**Net spin moment per atom and work function of films that contain iron**

This entry covers 6 films that contain iron. Their net spin moment per atom and work function were calculated with r2SCAN+rVV10, using VASP. The crystal structures had been relaxed with PBE before these calculations.

| crystal | crystal structure | film | net moment per atom (μB) | work function (eV) |
|---|---|---|---|---|
| Fe4Co(001) | I4/mmm | 21.4 Å | 2.56 | 3.8 |
| Fe3Ni2(001) | C2/m | 16.5 Å | 1.98 | 4.6 |
| Fe2As(100) | P4/nmm | 7.3 Å | 1.89 | 4.7 |
| MnFeNi4Si2(110) | – | 8 Å, Fe at the surface | 1.07 | 4.8 |
| Fe3Co2Ni(010) | Cmmm | 11.7 Å | 2.24 | 4.9 |
| Fe3Co(110) | Fm-3m | 6.0 Å | 2.60 | 4.9 |

Of all entries, Fe3Co(110) shows the largest net spin moment per atom (2.60 μB). The smallest net spin moment per atom belongs to MnFeNi4Si2(110) (1.07 μB). These data show no clear trend of net spin moment per atom with work function. The mean net spin moment per atom is 2.47 μB for the 3 crystals that contain cobalt. It is 1.65 μB for the remaining ones.